## Maximum gap near the Fermi level, distance to the site's neighbours and change in volume per atom of point defects in crystals that contain gallium

Here we have 19 point defects in crystals that contain gallium, and the table gives their maximum gap near the Fermi level, distance to the site's neighbours and change in volume per atom as we calculate them with PBE in GPAW.

| crystal | crystal structure | defect | max. gap near the Fermi level (eV) | mean distance to neighbours (Å) | change in volume (%) |
|---|---|---|---|---|---|
| ZnGa2Te4 | I-4 | Pb-doped, cell of 35 atoms | 0.706 | 3.002 | 2.46 |
| Ga2CdTe4 | I-4 | In-doped, cell of 35 atoms | 0.880 | 2.904 | 0.86 |
| GaAlAs2 | I-4m2 | Sn-doped, cell of 32 atoms | 0.482 | 2.667 | 2.45 |
| Al2GaSb3 | Imm2 | Sn-doped, cell of 30 atoms | 0.731 | 2.657 | 0.09 |
| Ga2AsP | R3m | In-doped, cell of 32 atoms | 0.502 | 2.589 | 1.42 |
| Al4Ga3As7 | R3m | Mg-doped, cell of 42 atoms | 0.652 | 2.578 | 0.65 |
| Ga3AsP2 | P3m1 | Sn-doped, cell of 24 atoms | 0.551 | 2.570 | 3.27 |
| Ga2In2AsP3 | Pm | 25% Cd | 0.297 | 2.555 | 2.29 |
| GaInS3 | R3c | Zn-doped, cell of 30 atoms | 0.214 | 2.546 | -1.41 |
| GaAlP2 | P-4m2 | Hg-doped, cell of 32 atoms | 1.441 | 2.540 | 1.19 |
| AlGaSbAs | R3m | Ge-doped, +0.8% biaxial strain in the (0001) plane, cell of 28 atoms | 0.387 | 2.508 | 0.39 |
| Ga2HgSe4 | I-4 | 10% Ti | 1.020 | 2.469 | 0.76 |
| Al3Ga5As8 | P3m1 | Si-doped, cell of 48 atoms | 0.227 | 2.443 | 0.29 |
| AlGa2As3 | Imm2 | 6.67% Si | 0.660 | 2.433 | -0.07 |
| Ga2CdSe4 | C2 | 25% Si, +1.5% biaxial strain in the (110) plane | 1.193 | 2.387 | 0.42 |
| Al3Ga3As4P2 | P3m1 | 11.1% Si | 0.631 | 2.374 | -0.12 |
| AlGa2P3 | P3m1 | 25% Si | 0.338 | 2.314 | -1.80 |
| Ga2CS | P3m1 | 5.56% Cd, +2% biaxial strain in the (0001) plane | 0.650 | 2.289 | 0.76 |
| Ga3BAs4 | P-43m | C-doped, cell of 32 atoms | 0.552 | 1.613 | -3.82 |

If we plot change in volume per atom against maximum gap near the Fermi level for these crystals, we get no clear pattern. For Sn-doped Ga3AsP2 we find a maximum gap near the Fermi level of 0.551 eV and a change in volume per atom of 3.27 %. For C-doped Ga3BAs4 the maximum gap near the Fermi level is about the same, 0.552 eV, but the change in volume per atom is clearly different, -3.82 %.